All entries in the table below, the mean nearest-neighbour distance and surface energy of 11 films with (111) faces, are results of calculations with PET-OMat-S performed in UPET.

```
crystal        crystal structure    film  mean nearest-neighbour distance (Å)  surface energy (J/m²)
Pd(111)                      fcc  17.9 Å                                 2.78                    1.3
SrF2(111)               fluorite  16.9 Å                                 2.53                    0.4
La3In(111)            Cu3Au type  11.7 Å                                 3.45                    0.6
TiZn3(111)            Cu3Au type   4.5 Å                                 2.61                    1.2
Nb(111)                      bcc   3.8 Å                                 2.61                    2.3
Ni3Pt(111)            Cu3Au type   8.3 Å                                 2.54                    1.8
CeB6(111)                  Pm-3m   4.7 Å                                 1.79                    1.6
LaB6(111)                  Pm-3m   9.5 Å                                 1.83                    1.6
Fe3Pt(111)            Cu3Au type   8.5 Å                                 2.60                    2.0
NiW3(111)             Cu3Au type   4.5 Å                                 2.62                    2.7
Cs2TaCl6(111)              Fm-3m   6.1 Å                                 2.70                    0.0
```

In this table, the mean nearest-neighbour distance and the surface energy show no clear relation to each other. The mean nearest-neighbour distance spans a range from 1.79 Å for CeB6(111) to 3.45 Å for La3In(111). Compare TiZn3(111) and NiW3(111): the mean nearest-neighbour distance is 2.61 Å and 2.62 Å, nearly identical, whereas the surface energy is 1.2 J/m² and 2.7 J/m².